Computed elastic constant C33, elastic constant C11 and shear modulus across crystals that contain phosphorus

The table lists the elastic constant C33, elastic constant C11 and shear modulus of 8 crystals that contain phosphorus, calculated with PBEsol in VASP.

| crystal | C33 (GPa) | C11 (GPa) | shear modulus (GPa) |
|---|---|---|---|
| HfTiPC (P4/mmm) | 487.10 | 321.27 | 121.0 |
| TaNbMoP3 (R3) | 438.36 | 316.27 | 132.7 |
| GaP (R-3m) | 188.76 | 152.70 | 52.8 |
| Al5As2P3 (R3m) | 155.99 | 146.92 | 43.1 |
| NaZnP (P4/nmm) | 80.19 | 116.27 | 29.0 |
| Al2GaSb2P (P3m1) | 120.17 | 109.61 | 33.2 |
| GaPO4 (I-4) | 54.42 | 55.70 | 18.5 |
| RbAu3PBr (P3m1) | 12.90 | 42.87 | 8.5 |

Values of shear modulus range from 8.5 GPa for RbAu3PBr to 132.7 GPa for TaNbMoP3. On the whole, the elastic constant C33 rises with the shear modulus. For TaNbMoP3 and HfTiPC the order is different: TaNbMoP3 has the higher shear modulus (132.7 GPa versus 121.0 GPa), while its elastic constant C33 (438.36 GPa) is lower than that of HfTiPC (487.10 GPa).

Some of these crystals exist only on paper, and calculations like these do not show which of them can be made.